The table lists density and band gap for 7 crystals of space group I-42m that contain oxygen, calculated with PBE+D3(BJ) in VASP. Unlike the other columns, mean atomic mass is taken from the formula rather than calculated.

\begin{tabular}{lrrr}
\hline
crystal & mean atomic mass (u) & density (g/cm³) & band gap (eV) \\
\hline
AlPO4 & 20.33 & 2.768 & 4.75 \\
MgBe3O4 & 14.42 & 3.014 & 5.88 \\
ZnBe3O4 & 19.55 & 4.066 & 4.41 \\
Be3CdO4 & 25.43 & 4.805 & 3.03 \\
CuIO4 & 42.41 & 4.976 & 0.00 \\
AuIO4 & 64.64 & 6.690 & 0.00 \\
Be3HgO4 & 36.45 & 6.694 & 1.62 \\
\hline
\end{tabular}

The density is highest for Be3HgO4, at 6.694 g/cm³, and lowest for AlPO4, at 2.768 g/cm³. A higher density tends to go with a smaller band gap. Be3HgO4 and CuIO4 break the pattern. The density of Be3HgO4 is higher (6.694 g/cm³ against 4.976 g/cm³), but its band gap is larger (1.62 eV against 0.00 eV).